# Mean nearest-neighbour distance and bulk modulus of crystals that contain tin

This table gives mean nearest-neighbour distance and bulk modulus for 8 crystals that contain tin. Calculations done in UPET at the PET-OMAD-S level.

| crystal | structure | mean nearest-neighbour distance (Å) | bulk modulus (GPa) |
|---|---|---|---|
| CsSnI2Cl | P4/mmm | 3.15 | 18.6 |
| Ba2SnS3 | P-3m1 | 3.06 | 49.5 |
| Ge3SnSb4 | P-3m1 | 2.89 | 59.4 |
| CdAg2SnTe3S | Cc | 2.60 | 42.8 |
| Si3Ge5Sn2 | Cm | 2.45 | 63.5 |
| Si8GeSn3 | Cm | 2.42 | 69.1 |
| Si8Ge2SnC | C2 | 2.21 | 90.3 |
| Mg4Si2GeSnN8 | P1 | 1.87 | 152.6 |

Crystals with a higher bulk modulus mostly have a smaller mean nearest-neighbour distance. Not without exceptions. Ba2SnS3 is an exception with respect to CdAg2SnTe3S. Its bulk modulus is higher (49.5 GPa against 42.8 GPa), but its mean nearest-neighbour distance is larger (3.06 Å against 2.60 Å). For mean nearest-neighbour distance, CsSnI2Cl is at the top with 3.15 Å and Mg4Si2GeSnN8 at the bottom with 1.87 Å.

Whether each of these crystals can be made is open. These calculations don't answer it, and some crystals exist only on paper.